Calculated values of formation energies for crystals of four elements

The table lists the formation energies of 8 crystals of four elements, calculated with PBE in VASP. The mean atomic mass column was determined from the composition alone and did not depend on the calculations.

| crystal | structure | formation energy (eV/atom) | mean atomic mass (u) |
|---|---|---|---|
| Sr4NbAsO8 | C2/m | -2.52 | 46 |
| TiAl2CoCu2 | Amm2 | -0.27 | 48 |
| NdZn2Ni6Cu3 | P6_3/mmc | -0.13 | 68 |
| Ba4Cu2S3O3 | Cm | -1.60 | 68 |
| Rb4PdPtC4 | C2/m | -0.08 | 69 |
| HfTa2V2C5 | Imm2 | -0.60 | 70 |
| La3Ga2In3Tl | P-6 | -0.51 | 123 |
| Nd9Tm3Fe2Bi4 | Pm | -0.36 | 153 |

The highest formation energy in the set belonged to Rb4PdPtC4, at -0.08 eV/atom, while Sr4NbAsO8 had the lowest formation energy, at -2.52 eV/atom. No clear relation between the mean atomic mass and the formation energy was found in this table. A similar mean atomic mass did not imply a similar formation energy: Ba4Cu2S3O3 (68 u) and Rb4PdPtC4 (69 u) had values of formation energy of -1.60 eV/atom and -0.08 eV/atom, respectively.